Below are lattice parameter a and density of 7 crystals with the cubic perovskite structure. The values come from PBE calculations run in VASP. Atomic masses were taken from the formulas. They are not calculation output.

```
crystal  mean atomic mass (u)  a (Å)  density (g/cm³)
AuBCl3                   62.8   5.04              4.1
PtWC3                    83.0   3.93             11.4
InCdI3                  121.6   5.97              4.7
LiTlF3                   53.7   3.88              7.6
NaWF3                    52.8   4.07              6.5
BaAgF3                   60.4   4.57              5.3
TaBeBi3                 163.4   5.02             10.8
```

InCdI3 has the largest lattice parameter a, 5.97 Å. LiTlF3 has the smallest, 3.88 Å. A larger lattice parameter a generally goes with a lower density, though not in every case. An exception: TaBeBi3 has a larger lattice parameter a than NaWF3 (5.02 Å, 4.07 Å), while its density of 10.8 g/cm³ is higher than the 6.5 g/cm³ of NaWF3. The lattice parameter a of AuBCl3 and TaBeBi3 is almost equal, 5.04 Å and 5.02 Å. Their density differs clearly: 4.1 g/cm³ against 10.8 g/cm³. Averaged over the 3 crystals that contain fluorine, lattice parameter a is 4.17 Å. Over the remaining crystals it is 4.99 Å.